## Results for crystals that contain tin: density and volume per atom

The table below lists the density and volume per atom of 12 crystals that contain tin, as calculated with PET-OMAD-S+D3(BJ) in UPET 0.3.1. The mean atomic mass listed in the table is obtained from the formula and not from the calculations.

| crystal | density (g/cm³) | volume per atom (Å³) | mean atomic mass (u) |
|---|---|---|---|
| NaSnP (P6_3mc) | 4.055 | 23.6 | 57.6 |
| Si5SnC6 (Cm) | 4.167 | 11.0 | 27.6 |
| Ba3SnS5 (I4/mcm) | 4.845 | 26.3 | 76.8 |
| SrCaTiSnO6 (Pmmm) | 5.337 | 12.1 | 39.0 |
| Si2GeSn3N8 (Pm) | 5.402 | 13.1 | 42.6 |
| MgZn3Si2Sn2N8 (C2) | 5.589 | 11.6 | 39.1 |
| Zn2GeSnN4 (Pc) | 6.489 | 12.1 | 47.3 |
| Ba2TiSnO6 (P4/mmm) | 6.846 | 13.0 | 53.7 |
| SnC (wurtzite) | 6.958 | 15.6 | 65.4 |
| GeSnBi4Se8 (Cm) | 7.632 | 25.8 | 118.5 |
| HfSnC2 (Cm) | 8.652 | 15.4 | 80.3 |
| ZrSnPb2O6 (I4mm) | 8.710 | 13.7 | 72.0 |

The volume per atom ranges from 11.0 Å³ for Si5SnC6 to 26.3 Å³ for Ba3SnS5. The data indicate that mean atomic mass and volume per atom tend to increase together. A higher mean atomic mass is mostly accompanied by a larger volume per atom. One exception is HfSnC2, compared with NaSnP. Although the mean atomic mass of HfSnC2 is higher (80.3 u against 57.6 u), its volume per atom (15.4 Å³) is smaller than that of NaSnP (23.6 Å³). Separating the 3 crystals that contain silicon from the rest gives mean volumes per atom of 11.9 Å³ and 17.5 Å³, respectively.